# Calculated minimum direct gap and density of crystals of two elements

This table gathers calculated values of minimum direct gap and density for 11 crystals of two elements. The calculations used PBEsol+D3 and were run in SIESTA.

| crystal | structure | minimum direct gap (eV) | density (g/cm³) |
|---|---|---|---|
| SnSe2 | CdI2 type | 0.5 | 6.027 |
| SnS2 | I-42d | 1.4 | 3.966 |
| GaN | wurtzite | 2.0 | 6.119 |
| GeS2 | I-42d | 2.3 | 3.421 |
| CdI2 | P6_3mc | 2.3 | 5.915 |
| MgS | P6_3mc | 3.5 | 2.076 |
| NaBr | rock salt | 4.3 | 3.369 |
| Al2O3 | C2/m | 4.9 | 3.621 |
| SiO2 | P6_3/mmc | 6.1 | 1.918 |
| CO2 | P4_12_12 | 6.5 | 3.276 |
| CaF2 | Pnnm | 6.8 | 2.808 |

At the two ends of the density range sit GaN, with 6.119 g/cm³, and SiO2, with 1.918 g/cm³. As a general tendency, the density is lower in crystals whose minimum direct gap is larger. Compare Al2O3 and MgS: the minimum direct gap is larger for Al2O3 (4.9 eV against 3.5 eV), while the density of Al2O3 is higher (3.621 g/cm³ against 2.076 g/cm³).